**Ionisation energy and minimum direct gap for a set of films that contain scandium**

The values of ionisation energy and minimum direct gap below were calculated, not measured. They cover 9 films that contain scandium and were obtained with PW91 in SIESTA. Before these calculations, the structures had been relaxed with PBEsol.

```
crystal	crystal structure	film	ionisation energy (eV)	minimum direct gap (eV)
YSc4N5(110)	I4/mmm	4.6 Å	2.76	0.3
Sc2O3(11-20)	R3m	6.8 Å	5.11	3.2
ScZnInO4(11-20)	R3m	8.5 Å	5.30	2.0
Sc3Ga2N5(100)	C2/m	13.5 Å	4.06	0.9
ScAlSi2O7(001)	–	9 Å, Sc at the surface	3.10	2.7
ScN(001)	rock salt	4.5 Å	3.08	0.5
Sc2TiSiO7(010)	Cm	13.0 Å	6.08	3.8
Y2ScGaN4(010)	Cm	8.1 Å	3.13	0.7
YSc2InN4(100)	I-4m2	11.6 Å	3.50	1.0
```

The ionisation energy and the minimum direct gap tend to rise together. Sc3Ga2N5(100) and ScAlSi2O7(001) go against the tendency. The ionisation energy is higher for Sc3Ga2N5(100), at 4.06 eV against 3.10 eV. Its minimum direct gap is still smaller, at 0.9 eV against 2.7 eV. For the 4 crystals that contain oxygen, the mean ionisation energy is 4.90 eV. For the rest it is 3.31 eV. A similar ionisation energy does not mean a similar minimum direct gap. ScAlSi2O7(001) and ScN(001) have 3.10 eV and 3.08 eV, but 2.7 eV and 0.5 eV. Sc2TiSiO7(010) has the highest ionisation energy in the table, at 6.08 eV. YSc4N5(110) has the lowest, at 2.76 eV.